Calculations with HSE06 in the unnamed code gave the minimum direct gaps shown here for 15 crystals of space group I-42m. Structures: relaxed with r2SCAN prior to the calculations reported here. The mean atomic mass is not a calculated result. It follows from the chemical formula.

| crystal | minimum direct gap (eV) | mean atomic mass (u) |
|---|---|---|
| MgBe3O4 | 7.715 | 14.4 |
| CaBe3O4 | 6.799 | 16.4 |
| ZnGa2SiN4 | 3.943 | 36.1 |
| Be2InCuS4 | 2.877 | 40.6 |
| ZnGa2GeN4 | 2.991 | 41.7 |
| ZnGa2SnN4 | 1.906 | 47.4 |
| HfZnCu2S4 | 2.404 | 62.4 |
| Mg2AlAgSe4 | 2.913 | 62.4 |
| ZnAu2GeS4 | 0.672 | 82.5 |
| CdCu2SnSe4 | 0.620 | 84.3 |
| CdAg2SnSe4 | 0.698 | 95.3 |
| HfZnAu2S4 | 2.143 | 95.8 |
| CdAg2SiTe4 | 1.077 | 108.3 |
| MgAg2SnTe4 | 0.821 | 108.6 |
| AlAgHg2Te4 | 0.918 | 130.8 |

Crystals with a larger minimum direct gap tend to have a lower mean atomic mass. The tendency does not hold in every case. Compare CdAg2SiTe4 and ZnAu2GeS4: the former has the larger minimum direct gap (1.077 eV against 0.672 eV), but its mean atomic mass is higher (108.3 u against 82.5 u). Minimum direct gap: 0.918 eV (AlAgHg2Te4) against 0.620 eV (CdCu2SnSe4). Mean atomic mass: 130.8 u (AlAgHg2Te4) against 84.3 u (CdCu2SnSe4). Here too the minimum direct gap of AlAgHg2Te4 is larger and its mean atomic mass is higher, contrary to the tendency. The minimum direct gap is largest for MgBe3O4 (7.715 eV) and smallest for CdCu2SnSe4 (0.620 eV). Not all of the crystals listed are necessarily obtainable, and calculations of this kind cannot decide this. Some exist only on paper.